The following table gives the effective electron mass and band gap of 7 crystals of space group P3m1. The values are results of LDA (VWN) calculations carried out in FLEUR. Geometries were taken from a prior relaxation with PBEsol. Unlike the other quantities, the mean atomic mass requires no calculation beyond the formula.

```
crystal,mean atomic mass (u),electron mass (mₑ),band gap (eV)
Cu2ICl,72,0.170,0.39
Al3SbAs2,59,0.091,0.55
BaAlGeH,59,0.254,0.66
MgZnCdO3,42,0.203,1.09
Al2InN3,35,0.206,1.22
ScInN2,47,0.206,1.47
ScAl2N3,23,1.106,2.85
```

The largest band gap belongs to ScAl2N3 (2.85 eV) and the smallest to Cu2ICl (0.39 eV). Sorting the table by mean atomic mass shows the band gap decreasing for the most part. An exception is ScInN2: its mean atomic mass is higher than that of MgZnCdO3 (47 u against 42 u), yet its band gap is larger (1.47 eV against 1.09 eV). Dividing the table by whether the crystals contain nitrogen gives a mean band gap of 1.85 eV for the 3 that do and 0.67 eV for those that do not.

With LDA (VWN), calculated band gaps generally fall short of those found by measurement.